Table of electron affinity, minimum direct gap and ionisation energy for films with (100) faces

Listed below are 8 films with (100) faces with their electron affinity, minimum direct gap and ionisation energy. The values were calculated in SIESTA at the vdW-DF-C09 level. Structural relaxation had been done beforehand with PBEsol.

```
crystal           crystal structure    film  electron affinity (eV)  minimum direct gap (eV)  ionisation energy (eV)
SiGeO4(100)                 P-42_1m   6.5 Å                    5.62                     2.88                     8.5
YNbO4(100)                     P2_1  10.2 Å                    4.05                     2.65                     6.7
In2O3(100)                     Pbcn   4.0 Å                    5.19                     0.91                     6.1
SrHfO3(100)                  I4/mcm   8.6 Å                    2.07                     3.79                     5.8
Al2Ga2P3Cl3(100)                 C2  20.5 Å                    4.26                     1.35                     5.5
CuAgS(100)                     Cmcm   3.9 Å                    2.80                     2.71                     5.4
SnPb3Te2Se2(100)               C2/m  21.6 Å                    3.60                     0.28                     3.9
RbLiSe(100)                  P4/nmm  11.4 Å                    1.63                     2.24                     3.8
```

- Where the ionisation energy was higher, the electron affinity was usually larger too.
- The tendency did not hold for SrHfO3(100) and SnPb3Te2Se2(100). SrHfO3(100) had an ionisation energy of 5.8 eV and an electron affinity of 2.07 eV, while SnPb3Te2Se2(100) had 3.9 eV and 3.60 eV, so the higher ionisation energy came with the smaller electron affinity.
- No crystal in the table had an ionisation energy above that of SiGeO4(100), which was 8.5 eV, or below that of RbLiSe(100), which was 3.8 eV.